The band gaps of crystals that contain barium

Here we turn to 8 crystals that contain barium. Their band gaps, as calculated with PBE in GPAW, are listed in the table that follows. All crystal structures had first been relaxed with PBEsol, and the calculations were then carried out on those structures. We should add that the mean atomic mass does not come from the calculations, since it is fixed by the chemical formula alone.

| crystal | structure | mean atomic mass (u) | band gap (eV) |
|---|---|---|---|
| BaHfS3 | P3m1 | 82 | 1.48 |
| BaCaTi2O6 | Pmm2 | 37 | 2.18 |
| BaNi2SbAs | I4mm | 90 | 0.00 |
| BaW6O18 | P6mm | 61 | 0.00 |
| BaIrPbO4 | I4mm | 86 | 0.00 |
| Ba2Nb2O7 | Cmc2_1 | 52 | 2.67 |
| BaGaBO3F2 | P6_3/m | 38 | 5.37 |
| BaFe2As2 | I4/mmm | 80 | 0.00 |

We can see a general tendency here: where the mean atomic mass is higher, the band gap is mostly smaller. BaHfS3 is one case that doesn't fit. Its mean atomic mass of 82 u is higher than the 61 u of BaW6O18. Its band gap of 1.48 eV is larger than the 0.00 eV of BaW6O18.